### Calculated band gap, effective electron mass and effective hole mass of crystals of space group C2/m that contain oxygen

Listed are 6 crystals of space group C2/m that contain oxygen with their band gap, effective electron mass and effective hole mass, as calculated by r2SCAN+rVV10 in VASP. Structures relaxed previously with r2SCAN were used for these calculations.

```
crystal,band gap (eV),electron mass (mₑ),hole mass (mₑ)
TiGe3O8,2.2,1.365,1.44
La2AlBiO6,2.7,1.096,1.96
La2LuAlO6,4.2,1.039,1.38
La2YAlO6,4.4,1.146,1.36
La2ScAlO6,4.5,0.885,1.45
LuYSi2O7,5.2,0.503,2.62
```

The largest band gap in the table is found for LuYSi2O7 (5.2 eV), the smallest for TiGe3O8 (2.2 eV). Crystals with a larger effective electron mass tend to have a smaller band gap, though not without exceptions. An exception is seen for La2YAlO6 and La2AlBiO6: La2YAlO6 has the larger effective electron mass of the two (1.146 mₑ against 1.096 mₑ), yet its band gap is larger (4.4 eV against 2.7 eV).